Data for crystals that contain strontium: calculated longitudinal speed of sound and electronic permittivity

The table below lists the longitudinal speed of sound and electronic permittivity of 9 crystals that contain strontium. All values were calculated with PBEsol in the unnamed code.

\begin{tabular}{lrrr}
\hline
crystal & structure & longitudinal speed of sound (km/s) & electronic relative permittivity \\
\hline
Ba2SrTi3O9 & P-3m1 & 7.580 & 6.596 \\
SrTiO3 & I4/mcm & 7.784 & 6.325 \\
Sr2SiGeN4 & I-4 & 6.497 & 5.481 \\
Sr4TeS3 & Pm-3m & 4.607 & 5.226 \\
SrPtTeO6 & P312 & 5.005 & 4.476 \\
SrCa2O3 & Immm & 5.662 & 3.872 \\
CsSrI3 & cubic perovskite & 2.446 & 3.277 \\
SrZnF4 & Cmc2\_1 & 4.778 & 2.435 \\
Ba2SrF6 & P-3m1 & 4.562 & 2.382 \\
\hline
\end{tabular}

The longitudinal speed of sound ranges from 2.446 km/s for CsSrI3 to 7.784 km/s for SrTiO3. Broadly, the electronic permittivity follows the longitudinal speed of sound: a higher longitudinal speed of sound mostly goes with a higher electronic permittivity. Compare SrCa2O3 with Sr4TeS3: the longitudinal speed of sound of SrCa2O3 is higher (5.662 km/s against 4.607 km/s), while its electronic permittivity is lower (3.872 against 5.226). This runs against the tendency. A mean longitudinal speed of sound of 6.508 km/s is found for the 4 crystals that contain oxygen, against 4.578 km/s for all other crystals in the table.